Crystals that contain aluminium: calculated mean nearest-neighbour distance and minimum direct gap

Calculations with r2SCAN+D3(BJ) in VASP 6.6.1 provide the mean nearest-neighbour distance and minimum direct gap of the 18 crystals that contain aluminium compiled below.

```
crystal,structure,mean nearest-neighbour distance (Å),minimum direct gap (eV)
AlP,Pa-3,2.3090,1.549
AlSnTe3,P-31m,2.7719,1.067
InAlSb2,P-4m2,2.7123,1.037
AlGa3Sb4,P-4m2,2.6471,0.760
AlGa2BN4,Pmm2,1.6886,2.761
AlClO,Pmmn,2.0003,7.033
AlB3N4,Pmm2,1.4948,3.420
Ga3AlAs4,P-4m2,2.4429,1.367
AlGa2InSb4,R3m,2.6658,0.348
AlB2N3,R32,1.5239,1.794
Al3In2As5,R3m,2.4765,1.323
Al4C3,R-3m,1.9547,2.381
AlGa3P4,P-4m2,2.3523,1.892
AlInAs2,Pmn2_1,2.4831,1.238
AlInAs2,P-4m2,2.5017,1.291
AlB3P4,Imm2,1.9100,1.174
CdAl2O4,spinel,1.9591,3.457
GaAlAs2,Pmn2_1,2.4430,1.741
```

For the majority of entries, a larger mean nearest-neighbour distance is accompanied by a smaller minimum direct gap. GaAlAs2 and AlB3P4 run counter to this trend. The mean nearest-neighbour distance is 2.4430 Å for GaAlAs2 and 1.9100 Å for AlB3P4, whereas the minimum direct gap is 1.741 eV and 1.174 eV, so that the minimum direct gap of GaAlAs2 is larger despite its larger mean nearest-neighbour distance. The 3 crystals that contain antimony have a mean minimum direct gap of 0.715 eV, the others one of 2.233 eV.